**Crystals of space group Im-3m: density, lattice parameter a and formation energy**

We calculated the density, lattice parameter a and formation energy of 16 crystals of space group Im-3m. The method was LDA, and the runs were done in Quantum ESPRESSO 7.5. One column is different. The mean atomic mass comes from the formula, not from the calculations.

```
crystal,density (g/cm³),a (Å),formation energy (eV/atom),mean atomic mass (u)
CsK3Cl4,3.097,7.4913,-2.09,49.0
Cs3KCl4,4.029,7.8177,-2.14,72.5
Na4TaNb3O12,5.137,7.8340,-2.84,37.2
Al7Pd3,5.240,8.6362,-0.60,50.8
Sc4Cu3Ag,5.970,6.4320,-0.27,59.8
Na4Ta3NbO12,6.347,7.8364,-2.91,46.0
Sc4CuAg3,6.550,6.5999,-0.30,70.9
V7Cu,7.103,5.8131,0.04,52.5
Sc4AgRh3,7.577,6.3939,-0.82,74.6
V7Ru,7.591,5.8502,-0.17,57.2
V7Rh,7.614,5.8521,-0.19,57.4
Al7Pt3,7.917,8.6599,-0.79,77.4
Fe7Co,8.880,5.5205,0.01,56.2
V7Pt,9.017,5.8789,-0.23,69.0
Fe7Pd,9.148,5.6520,0.11,62.2
Fe7Pt,10.638,5.6768,0.03,73.2
```

The lattice parameter a and the formation energy tend to go opposite ways. A larger lattice parameter a usually comes with a lower formation energy. There can be exceptions. Al7Pd3 and CsK3Cl4 break the pattern. The lattice parameter a of Al7Pd3 is larger: 8.6362 Å against 7.4913 Å. But its formation energy is higher: -0.60 eV/atom against -2.09 eV/atom. One more exception involves Al7Pt3 and Cs3KCl4. On lattice parameter a, Al7Pt3 is ahead with the larger value: 8.6599 Å against 7.8177 Å. On formation energy, though, Al7Pt3 comes out higher: -0.79 eV/atom against -2.14 eV/atom.